**Crystals of three elements: calculated minimum direct gaps**

This table collects G0W0@PBEsol results for the minimum direct gaps of 9 crystals of three elements. I performed the calculations with VASP 6.6.1. The structures used here had been relaxed beforehand with PBE+D3(BJ), a different method. The mean atomic mass is taken from the formula of each crystal and does not come from the computations.

| crystal | structure | mean atomic mass (u) | minimum direct gap (eV) |
|---|---|---|---|
| Ag2ICl | P4mm | 94.52 | 2.31 |
| Zn2AsI | R3m | 83.15 | 1.04 |
| ZrHf2S6 | P-3m1 | 71.17 | 2.44 |
| Ga2SeS | P-3m1 | 62.62 | 2.15 |
| ZrSO | P-4m2 | 46.43 | 2.42 |
| GaCuCl4 | P2/m | 45.84 | 1.89 |
| LiAsO3 | R3m | 25.97 | 3.32 |
| NaHO | P2_1/m | 13.33 | 6.26 |
| LiHO | P2_1/m | 7.98 | 7.55 |

I observe a tendency for the mean atomic mass to decrease as the minimum direct gap increases, with some exceptions. An exception: ZrHf2S6 has a larger minimum direct gap than GaCuCl4 (2.44 eV against 1.89 eV), yet its mean atomic mass of 71.17 u is higher than the 45.84 u of GaCuCl4. LiHO shows the largest minimum direct gap in the table, 7.55 eV, while Zn2AsI shows the smallest, 1.04 eV.